Point defects in crystals that contain antimony, change in volume per atom and distance to the site's neighbours from calculation

We report calculated change in volume per atom and distance to the site's neighbours for 14 point defects in crystals that contain antimony. Calculations used SCAN in VASP.

| crystal | crystal structure | defect | change in volume (%) | mean distance to neighbours (Å) |
|---|---|---|---|---|
| TiSb2 | I4/mcm | Ge-doped, cell of 24 atoms | -1.26 | 2.86 |
| AlIn2SbAs2 | P3m1 | Hg-doped, cell of 24 atoms | 0.92 | 2.71 |
| Al4Sb3P | Cm | 16.7% Te | 0.24 | 2.73 |
| LiSb | P4/mmm | Au-doped, cell of 32 atoms | 0.17 | 3.07 |
| Ag3Sb | Pmmn | 16.7% Pb | 13.47 | 3.33 |
| Zr2CuSb3 | P-4m2 | 16.7% Si | -1.07 | 2.69 |
| GeSnSb2Te3Se2 | Cm | 25% Pb | 1.56 | 3.10 |
| Ga6InSb5As2 | R3m | 16.7% Cd | 1.47 | 2.78 |
| Al2Ga4SbAs5 | P3m1 | 25% Be | -2.36 | 2.35 |
| In3SbAs2 | I-4m2 | Te-doped, cell of 30 atoms | 1.06 | 2.90 |
| BaCa2SbN | P4/mmm | 25% O | -0.85 | 2.60 |
| In4Sb3N | P-4m2 | 25% Cd | -1.57 | 2.36 |
| AlSb | wurtzite | Te-doped, −0.75% biaxial strain in the (0001) plane, cell of 36 atoms | -0.42 | 2.74 |
| InSb | I-4m2 | 25% Hg, −1% biaxial strain in the (001) plane | -0.12 | 3.03 |

The largest distance to the site's neighbours is found for Ag3Sb with 16.7% Pb, the smallest distance to the site's neighbours for Al2Ga4SbAs5 with 25% Be. Crystals with a larger change in volume per atom tend to have a larger distance to the site's neighbours. Compared with Ge-doped TiSb2, Hg-doped AlIn2SbAs2 has a larger change in volume per atom (0.92 % against -1.26 %), while its distance to the site's neighbours is smaller (2.71 Å against 2.86 Å). Crystals that contain aluminium (4 in total) show a mean distance to the site's neighbours of 2.63 Å, compared with 2.87 Å for the others.